Results: mean nearest-neighbour distance, density and minimum direct gap for crystals of space group P4/mmm

The table below lists the mean nearest-neighbour distance, density and minimum direct gap of 9 crystals of space group P4/mmm, which I calculated with LDA in VASP 6.6.1. Mean atomic mass is taken from the formula and is not an output of the runs.

```
crystal	mean nearest-neighbour distance (Å)	mean atomic mass (u)	density (g/cm³)	minimum direct gap (eV)
HfPbSO2	2.298	90	8.96	1.27
RbLiPb2Cl6	2.976	72	3.58	1.54
KLiPb2Cl6	2.977	67	3.35	1.54
Cs2TaNbO6	2.203	64	7.82	1.30
Rb2TaNbO6	2.163	54	7.02	1.90
K2TaNbO6	2.141	45	5.99	1.96
MgCdO2	2.239	42	6.24	2.26
Na2TaNbO6	2.118	42	5.73	2.02
Li2TaNbO6	2.102	38	5.34	2.04
```

MgCdO2 has the largest minimum direct gap in the table, 2.26 eV, and HfPbSO2 has the smallest minimum direct gap, 1.27 eV. Sorting by mean atomic mass roughly reverses the order by minimum direct gap, since higher mean atomic masses tend to come with smaller minimum direct gaps. An exception is RbLiPb2Cl6: its mean atomic mass is higher than that of Cs2TaNbO6 (72 u against 64 u), yet its minimum direct gap is larger (1.54 eV against 1.30 eV). Replacing one element by the next in its group gives Li2TaNbO6 2.04 eV, Na2TaNbO6 2.02 eV, K2TaNbO6 1.96 eV, Rb2TaNbO6 1.90 eV, Cs2TaNbO6 1.30 eV, so the minimum direct gap falls at each step.